This table gives computed electron affinity, surface energy, band gap and ionisation energy for 13 films that contain aluminium. The calculations used PBEsol as implemented in Quantum ESPRESSO.

\begin{tabular}{lrrrrrr}
\hline
crystal & crystal structure & film & electron affinity (eV) & surface energy (J/m²) & band gap (eV) & ionisation energy (eV) \\
\hline
Sc3Al2N5(001) & Immm & 15.2 Å & 2.53 & 2.77 & 0.581 & 3.110 \\
ScAlN2(10-10) & R-3m & 5.3 Å & 4.11 & 2.75 & 0.441 & 4.551 \\
AlGa2N3(11-20) & P3m1 & 4.7 Å & 4.12 & 2.17 & 1.365 & 5.489 \\
ScZnAlO4(11-20) & R3m & 8.0 Å & 2.83 & 1.23 & 3.066 & 5.899 \\
La2ScAlO6(11-20) & R-3 & 11.1 Å & 2.20 & 1.17 & 3.782 & 5.982 \\
Al4GaP5(100) & Imm2 & 5.8 Å & 5.24 & 1.04 & 0.333 & 5.568 \\
AlGa2P2N(100) & Imm2 & 7.2 Å & 4.64 & 0.93 & 0.448 & 5.086 \\
AlIn4SbP4(100) & I-4 & 14.0 Å & 3.70 & 0.81 & 0.873 & 4.573 \\
Al5As2P3(11-20) & R3m & 3.9 Å & 3.84 & 0.74 & 2.033 & 5.869 \\
AlGa2In2As5(100) & Imm2 & 4.1 Å & 3.84 & 0.53 & 1.285 & 5.121 \\
AlGaPN(11-20) & P3m1 & 6.9 Å & 3.78 & 0.47 & 1.491 & 5.274 \\
AlGaInSb3(010) & Imm2 & 4.4 Å & 4.06 & 0.45 & 0.831 & 4.888 \\
AlGaAsN(11-20) & R3m & 3.5 Å & 3.31 & 0.27 & 2.197 & 5.503 \\
\hline
\end{tabular}

- We observe an inverse trend between the band gap and the electron affinity. Exceptions may occur.
- An exception appears for Al5As2P3(11-20) and Sc3Al2N5(001). Their band gaps are 2.033 eV and 0.581 eV, so the band gap of Al5As2P3(11-20) is larger. Their electron affinities are 3.84 eV and 2.53 eV, so the electron affinity of Al5As2P3(11-20) is larger.
- At 5.24 eV, Al4GaP5(100) shows the largest electron affinity of the set. La2ScAlO6(11-20) shows the smallest, with 2.20 eV.